**Density and volume per atom across a set of crystals that contain lithium**

We take 17 crystals that contain lithium and compare their density and volume per atom, calculated with LDA using VASP.

```
crystal	structure	density (g/cm³)	volume per atom (Å³)
Li2Pt	P6/mmm	9	12.77
LiLu	Imma	7	22.50
LiZn3	Fm-3m	6	13.23
LiTlS2	P-4m2	5	22.19
LiV	CsCl type	4	12.07
K2LiAsF6	Fm-3m	4	12.69
Li3Ti2O4	C2/m	4	9.30
LiF	rock salt	3	7.42
LiO	P6_3/mmc	3	7.48
LiHF2	C2/m	2	7.72
Li3TeCl	Pm-3m	2	25.72
Li2O	antifluorite	2	7.53
LiC	Immm	1	10.72
LiMg	R-3m	1	19.59
K3Li	Cu3Au type	1	51.57
LiH	CsCl type	1	7.29
Li5Mg	P-62m	1	18.70
```

There is no clear pattern between density and volume per atom across these crystals. To get the density, divide the mean atomic mass in u by the volume per atom in Å³, then multiply by 1.6605 to convert to g/cm³. The volume per atom spans from LiH, at 7.29 Å³, to K3Li, at 51.57 Å³.